This table gives 9 crystals of space group P3m1 and their density, formation energy and mean nearest-neighbour distance. All values come from PBEsol calculations run in SIESTA.

```
crystal      density (g/cm³)  formation energy (eV/atom)  mean nearest-neighbour distance (Å)
TiV2MoN4               6.873                      -1.455                                 2.09
ZnCuO2                 5.765                      -0.935                                 1.95
Ti3Ta3Al2C4            8.588                      -0.800                                 2.25
AgSbSO                 5.683                      -0.391                                 2.37
AlIn5Sb4As2            5.354                      -0.118                                 2.71
AlIn5Sb4P2             5.141                      -0.089                                 2.67
TiNb2WC4               7.794                      -0.085                                 2.08
AlIn5Sb4N2             5.692                       0.150                                 2.47
Al7Si7Ge2              2.463                       0.297                                 2.42
```

The table shows a tendency. The higher the density, the smaller the mean nearest-neighbour distance, in most cases. Ti3Ta3Al2C4 and ZnCuO2 are an exception. Ti3Ta3Al2C4 has the higher density (8.588 g/cm³ against 5.765 g/cm³). Yet its mean nearest-neighbour distance is larger, at 2.25 Å against 1.95 Å.